### Results for crystals that contain actinium: density, birefringence and electronic permittivity

For 8 crystals that contain actinium, the density, birefringence and electronic permittivity were calculated with r2SCAN in the unnamed plane-wave code. The results follow.

| crystal | structure | density (g/cm³) | birefringence, extraordinary less ordinary index | electronic relative permittivity |
|---|---|---|---|---|
| AcCl3 | P6_3/m | 4.71 | 0.0647 | 3.2 |
| AcBr3 | P6_3/m | 5.65 | 0.0717 | 3.7 |
| AcClO | P4/nmm | 7.14 | -0.0362 | 3.8 |
| Ac4BrCl3O4 | I4mm | 7.26 | -0.0363 | 3.8 |
| Ac2BrClO2 | P4mm | 7.37 | -0.0383 | 3.9 |
| Ac4Br3ClO4 | I4mm | 7.49 | -0.0382 | 4.0 |
| AcBrO | P4/nmm | 7.61 | -0.0386 | 4.1 |
| AcI3 | P6_3/m | 5.84 | 0.0838 | 4.5 |

The birefringence ranges from -0.0386 for AcBrO to 0.0838 for AcI3. The density and the birefringence broadly move in opposite directions across the table. Compare AcI3 and AcCl3. The density is higher for AcI3 (5.84 g/cm³) than for AcCl3 (4.71 g/cm³), while the birefringence is higher for AcI3 (0.0838) than for AcCl3 (0.0647).